Films with (11-20) faces compared by surface energy and band gap

The following values of the surface energy and band gap refer to 10 films with (11-20) faces and were obtained from LDA calculations performed with CP2K 2026.2.

| crystal | crystal structure | film | surface energy (J/m²) | band gap (eV) |
|---|---|---|---|---|
| NiTe2(11-20) | CdI2 type | 9.6 Å | 0.795 | 0.000 |
| Al2Ni(11-20) | P-3m1 | 11.1 Å | 1.692 | 0.000 |
| CoSi2(11-20) | CdI2 type | 5.6 Å | 1.771 | 0.000 |
| LaNi2Si(11-20) | R-3m | 4.0 Å | 1.821 | 0.000 |
| Al2CS(11-20) | R3m | 8.5 Å | 1.299 | 0.000 |
| Ga2SbP(11-20) | P3m1 | 6.1 Å | 0.620 | 0.276 |
| CdSnAs2(11-20) | R-3m | 4.0 Å | 0.487 | 1.119 |
| Al3InBAs5(11-20) | R3m | 3.9 Å | 0.563 | 1.439 |
| Cd2TeSe(11-20) | P3m1 | 6.7 Å | 0.339 | 1.731 |
| ZnCdSe2(11-20) | P3m1 | 4.1 Å | 0.362 | 2.460 |

Separating the 3 crystals that contain cadmium from the others gives mean band gap values of 1.770 eV and 0.245 eV respectively. In general, a higher surface energy goes together with a smaller band gap in this set, although the relation is not strict. One departure from this pattern concerns Al3InBAs5(11-20) and CdSnAs2(11-20). The surface energy of Al3InBAs5(11-20) is higher (0.563 J/m² against 0.487 J/m²), while its band gap is larger (1.439 eV against 1.119 eV).